This table collects change in volume per atom and distance to the site's neighbours for 10 point defects in crystals that contain sulfur, all obtained from r2SCAN calculations in VASP.

| crystal | crystal structure | defect | change in volume (%) | mean distance to neighbours (Å) |
|---|---|---|---|---|
| Cd4Se3S | Pm-3m | 12.5% In | 0.65 | 2.81 |
| CdZnS2 | P-4m2 | Ga-doped, cell of 32 atoms | -0.06 | 2.36 |
| BaSnS2 | P2_1/c | La-doped, cell of 32 atoms | -1.89 | 3.00 |
| Pb7SeS6 | R-3m | 5.56% Br | 1.30 | 3.21 |
| TaNbS8 | P422 | 12.5% Se | 2.57 | 2.32 |
| Zn2GaCuS4 | I-42m | 6.25% Br | 2.68 | 2.62 |
| PbSnS2 | P4/mmm | Ga-doped, cell of 32 atoms | -2.10 | 2.88 |
| Pb2SeS | C2/m | 25% Al | -9.29 | 2.58 |
| Hf2SN2 | P-3m1 | V-doped, cell of 30 atoms | -1.21 | 1.96 |
| ZnCd3S4 | P-43m | Al-doped, cell of 32 atoms | 1.13 | 2.29 |

Sorting by distance to the site's neighbours gives no clear ordering of the change in volume per atom. With a distance to the site's neighbours of 2.62 Å for Zn2GaCuS4 with 6.25% Br and 2.58 Å for Pb2SeS with 25% Al, the two are almost equal in distance to the site's neighbours. Their change in volume per atom, at 2.68 % and -9.29 %, is not. Pb7SeS6 with 5.56% Br has the largest distance to the site's neighbours in the table, 3.21 Å, and V-doped Hf2SN2 the smallest, 1.96 Å.